Each row gives one of 6 gallium-doped crystals, with the substitution energy, distance to the site's neighbours and change in volume per atom calculated with SevenNet-l3i5 in SevenNet 0.13.0.

```
crystal    crystal structure                      defect  substitution energy (eV)  mean distance to neighbours (Å)  change in volume (%)
TiO2                   Fd-3m  Ga-doped, cell of 24 atoms                     4.918                             1.83                  -0.4
Hf2SiSnO8              I-4m2  Ga-doped, cell of 48 atoms                    -0.410                             1.83                  -1.1
Si3N4                 P6_3/m  Ga-doped, cell of 28 atoms                     3.423                             1.90                   2.4
SiC                 wurtzite  Ga-doped, cell of 36 atoms                     1.504                             2.03                   1.1
ZnIn4CdO8              F-43m  Ga-doped, cell of 28 atoms                    -0.508                             2.07                  -2.3
PtIr7                   C2/m  Ga-doped, cell of 32 atoms                    -0.947                             2.76                  -0.2
```

Crystals that contain oxygen, 3 in number, average 1.91 Å in distance to the site's neighbours. The remaining ones average 2.23 Å. Where the substitution energy is higher, the distance to the site's neighbours is usually smaller. One exception is Ga-doped Si3N4. It has a higher substitution energy than Ga-doped Hf2SiSnO8, 3.423 eV against -0.410 eV, but a larger distance to the site's neighbours, 1.90 Å against 1.83 Å.

The defects carry no charge, and the energies assume exchange of atoms with the pure elements.